# Table of maximum shift of a host atom, defect formation energy and outward shift of the neighbours for point defects in crystals that contain arsenic

The table below lists the maximum shift of a host atom, defect formation energy and outward shift of the neighbours of 11 point defects in crystals that contain arsenic, all calculated with MACE-MPA-0 in MACE 0.3.16.

\begin{tabular}{lrrrrr}
\hline
crystal & crystal structure & defect & max. shift of a host atom (Å) & defect formation energy (eV) & mean outward shift of neighbours (Å) \\
\hline
GaAs & I-4m2 & As vacancy, −3\% biaxial strain in the (001) plane, cell of 31 atoms & 0.59 & 1.88 & -0.49 \\
AlGa4As5 & R3m & Ga vacancy (site 1 of 4), cell of 29 atoms & 0.29 & 2.47 & -0.24 \\
CeRhAs & Pnma & As-on-Rh antisite, cell of 24 atoms & 0.26 & 1.12 & 0.10 \\
AlGaIn2SbAs3 & Pm & In-on-Sb antisite, cell of 32 atoms & 0.24 & 1.07 & -0.03 \\
SbAs & R3m & As vacancy, cell of 31 atoms & 0.20 & 1.16 & -0.19 \\
WAs2 & C2/m & As vacancy (8-fold site), cell of 35 atoms & 0.17 & 1.82 & 0.00 \\
Cu3AsS4 & P-43m & As-on-S antisite, cell of 32 atoms & 0.14 & 0.56 & 0.09 \\
Al2Ga2AsP3 & Pmm2 & Al-on-P antisite (site 1 of 2), cell of 32 atoms & 0.12 & 2.46 & 0.11 \\
CoAs & Pnma & Co-on-As antisite, cell of 32 atoms & 0.11 & 2.48 & 0.02 \\
Ga3As2P & P3m1 & P-on-Ga antisite (site 3 of 6), cell of 36 atoms & 0.07 & 1.91 & -0.04 \\
ZrCuSiAs & P4/nmm & Cu-on-As antisite, cell of 32 atoms & 0.06 & 1.53 & -0.02 \\
\hline
\end{tabular}

Comparing the outward shift of the neighbours with the defect formation energy, no clear trend emerges across these crystals.

Defect energies are for neutral defects, with atoms exchanged with the pure elements.